## Fermi velocity, density of states near the Fermi level and mean nearest-neighbour distance for a set of crystals of two elements

Below are calculated values of the Fermi velocity, density of states near the Fermi level and mean nearest-neighbour distance for 9 crystals of two elements. The method is LDA, and the program is GPAW. The column with the mean atomic mass is not a computed result. It is derived from the formula.

| crystal | mean Fermi velocity (×10⁵ m/s) | DOS within 0.2 eV of the Fermi level (states/eV per atom) | mean atomic mass (u) | mean nearest-neighbour distance (Å) |
|---|---|---|---|---|
| AlAg (CsCl type) | 7.8 | 0.442 | 67 | 2.734 |
| NaGe2 (CdI2 type) | 5.2 | 0.445 | 56 | 2.653 |
| Rh2Bi (antifluorite) | 6.4 | 0.457 | 138 | 2.634 |
| LuS (rock salt) | 9.9 | 0.397 | 104 | 2.630 |
| Cu3Sb (Fm-3m) | 6.6 | 0.317 | 78 | 2.626 |
| TaAl2 (P6/mmm) | 4.3 | 0.611 | 78 | 2.621 |
| LiZn (CsCl type) | 11.1 | 0.294 | 36 | 2.581 |
| CaSi2 (CdI2 type) | 6.4 | 0.200 | 32 | 2.568 |
| Al2Pt (I4/mmm) | 9.7 | 0.234 | 83 | 2.564 |

The table shows a link between the two properties. A larger mean nearest-neighbour distance mostly comes with a higher density of states near the Fermi level. The tendency fails for AlAg and TaAl2. Of the two, AlAg has the larger mean nearest-neighbour distance, with 2.734 Å against 2.621 Å. But the density of states near the Fermi level of AlAg is lower: 0.442 states/eV per atom against 0.611 states/eV per atom.